The table below lists the Fermi velocity and density of states near the Fermi level of 15 crystals of two elements, all calculated with r2SCAN in VASP. All structures were taken from an earlier relaxation with PBEsol.

```json
[
  {"crystal": "ZnAg3", "structure": "Cu3Au type", "mean Fermi velocity (×10⁵ m/s)": 13.1, "DOS within 0.2 eV of the Fermi level (states/eV per atom)": 0.25},
  {"crystal": "In3Cu", "structure": "Cu3Au type", "mean Fermi velocity (×10⁵ m/s)": 12.6, "DOS within 0.2 eV of the Fermi level (states/eV per atom)": 0.44},
  {"crystal": "In2Bi", "structure": "P-6m2", "mean Fermi velocity (×10⁵ m/s)": 10.6, "DOS within 0.2 eV of the Fermi level (states/eV per atom)": 0.43},
  {"crystal": "TaN", "structure": "rock salt", "mean Fermi velocity (×10⁵ m/s)": 10.3, "DOS within 0.2 eV of the Fermi level (states/eV per atom)": 0.39},
  {"crystal": "AlAg", "structure": "I4_1/amd", "mean Fermi velocity (×10⁵ m/s)": 10.1, "DOS within 0.2 eV of the Fermi level (states/eV per atom)": 0.34},
  {"crystal": "CoSi2", "structure": "I4/mmm", "mean Fermi velocity (×10⁵ m/s)": 6.9, "DOS within 0.2 eV of the Fermi level (states/eV per atom)": 0.29},
  {"crystal": "TaB", "structure": "Cmcm", "mean Fermi velocity (×10⁵ m/s)": 6.6, "DOS within 0.2 eV of the Fermi level (states/eV per atom)": 0.20},
  {"crystal": "InC", "structure": "P6_3/mmc", "mean Fermi velocity (×10⁵ m/s)": 6.3, "DOS within 0.2 eV of the Fermi level (states/eV per atom)": 0.43},
  {"crystal": "MnSi", "structure": "P6_3/mmc", "mean Fermi velocity (×10⁵ m/s)": 5.1, "DOS within 0.2 eV of the Fermi level (states/eV per atom)": 0.47},
  {"crystal": "TaNi3", "structure": "I4/mmm", "mean Fermi velocity (×10⁵ m/s)": 4.6, "DOS within 0.2 eV of the Fermi level (states/eV per atom)": 0.36},
  {"crystal": "VPd2", "structure": "Immm", "mean Fermi velocity (×10⁵ m/s)": 4.2, "DOS within 0.2 eV of the Fermi level (states/eV per atom)": 0.79},
  {"crystal": "TiZn", "structure": "WC type", "mean Fermi velocity (×10⁵ m/s)": 3.8, "DOS within 0.2 eV of the Fermi level (states/eV per atom)": 0.61},
  {"crystal": "CrB", "structure": "Cmcm", "mean Fermi velocity (×10⁵ m/s)": 3.6, "DOS within 0.2 eV of the Fermi level (states/eV per atom)": 0.60},
  {"crystal": "Ti2Co", "structure": "antifluorite", "mean Fermi velocity (×10⁵ m/s)": 3.2, "DOS within 0.2 eV of the Fermi level (states/eV per atom)": 0.89},
  {"crystal": "NaS", "structure": "rock salt", "mean Fermi velocity (×10⁵ m/s)": 2.1, "DOS within 0.2 eV of the Fermi level (states/eV per atom)": 1.80}
]
```

Of all the entries, ZnAg3 reaches the highest Fermi velocity (13.1 ×10⁵ m/s), while NaS has the lowest Fermi velocity (2.1 ×10⁵ m/s). As a rule, though not a strict one, the density of states near the Fermi level decreases as the Fermi velocity increases. Compare In3Cu and TaB. In3Cu has the higher Fermi velocity, 12.6 ×10⁵ m/s against 6.6 ×10⁵ m/s, yet the density of states near the Fermi level of In3Cu, at 0.44 states/eV per atom, is higher than the 0.20 states/eV per atom of TaB. The mean Fermi velocity is 9.8 ×10⁵ m/s among the 3 entries that contain indium and 6.1 ×10⁵ m/s among those that do not.